### Lattice parameter b, longitudinal speed of sound and minimum optical phonon frequency of crystals of space group Pmm2 that contain palladium

The table lists the lattice parameter b, longitudinal speed of sound and minimum optical phonon frequency of 6 crystals of space group Pmm2 that contain palladium, calculated with SevenNet-0 in SevenNet 0.13.0.

| crystal | b (Å) | longitudinal speed of sound (km/s) | min. optical phonon at Γ (cm⁻¹) |
|---|---|---|---|
| NiAu2Pd3Sn2 | 5.763 | 3.44 | 20.08 |
| In2CuAg4Pd | 5.727 | 3.47 | 43.35 |
| Ni2PdPt | 4.313 | 4.57 | 79.50 |
| Fe3Co4Pd4Pt | 3.769 | 4.35 | 54.70 |
| PdPtTeSe | 3.741 | 3.42 | 53.41 |
| MnCoNiPd | 3.671 | 4.10 | 64.03 |

Crystals with a higher longitudinal speed of sound mostly have a higher minimum optical phonon frequency as well. The tendency does not hold for NiAu2Pd3Sn2 and PdPtTeSe. Although NiAu2Pd3Sn2 has a higher longitudinal speed of sound (3.44 km/s against 3.42 km/s), its minimum optical phonon frequency is lower than that of PdPtTeSe (20.08 cm⁻¹ against 53.41 cm⁻¹). Splitting the table, we find a mean longitudinal speed of sound of 4.11 km/s for the 3 crystals that contain platinum and of 3.67 km/s for all others. The longitudinal speed of sound ranges from 3.42 km/s for PdPtTeSe to 4.57 km/s for Ni2PdPt. NiAu2Pd3Sn2 and PdPtTeSe have nearly the same longitudinal speed of sound (3.44 km/s and 3.42 km/s) but clearly different minimum optical phonon frequencies (20.08 cm⁻¹ and 53.41 cm⁻¹).